For 7 crystals of space group Cmc2_1, the band gaps were calculated with LDA using the unnamed plane-wave code, and the results are collected below. The mean atomic mass needs no calculation, since the formula alone fixes it.

\begin{tabular}{lrr}
\hline
crystal & band gap (eV) & mean atomic mass (u) \\
\hline
WP2 & 0.00 & 81.93 \\
Ga2O3 & 2.70 & 37.49 \\
Al2InN3 & 2.45 & 35.13 \\
RbOH & 3.83 & 34.16 \\
Al2O3 & 4.28 & 20.39 \\
SiO2 & 5.73 & 20.03 \\
B2O3 & 8.57 & 13.92 \\
\hline
\end{tabular}

A higher mean atomic mass tends to come with a smaller band gap in this table. Ga2O3 and Al2InN3 go against this: Ga2O3 has a mean atomic mass of 37.49 u and Al2InN3 one of 35.13 u, but the band gap is 2.70 eV for Ga2O3 and 2.45 eV for Al2InN3, so that of Ga2O3 is larger.

In the series B2O3 8.57 eV, Al2O3 4.28 eV, Ga2O3 2.70 eV, only one element changes, moving down its group, and the band gap goes down at every step. B2O3 has the largest band gap in the table, at 8.57 eV, and WP2 the smallest, at 0.00 eV.

Band gaps calculated with LDA are usually smaller than measured ones.